**Calculated net spin moment per atom and density of states near the Fermi level, films that contain cobalt**

The following table holds net spin moment per atom and density of states near the Fermi level of 6 films that contain cobalt, as computed with HISS in the unnamed code. Before these calculations, another method, PBEsol, relaxes the crystal structures.

```
crystal             crystal structure                     film  net moment per atom (μB)  DOS within 0.2 eV of the Fermi level (states/eV per atom)
Mn2GaCo(110)                    F-43m                    6.0 Å                      2.33                                                        0.2
Fe2Co3(0001)                        –  10 Å, Fe at the surface                      2.29                                                        0.3
Co3Rh2(0001)                        –  10 Å, Rh at the surface                      1.34                                                        0.3
Co3Ir2(0001)                        –  10 Å, Ir at the surface                      1.22                                                        0.3
Al4Co3Ni2Ru3(100)                P2/m                    6.1 Å                      0.69                                                        0.2
Al3Co3Cu3Ir(11-20)                  –   8 Å, Co at the surface                      0.57                                                        0.3
```

In this table the net spin moment per atom and the density of states near the Fermi level show no clear relation. The net spin moment per atom spans from 0.57 μB for Al3Co3Cu3Ir(11-20) to 2.33 μB for Mn2GaCo(110). The net spin moment per atom hardly separates Mn2GaCo(110) (2.33 μB) from Fe2Co3(0001) (2.29 μB). The density of states near the Fermi level does, with 0.2 states/eV per atom against 0.3 states/eV per atom.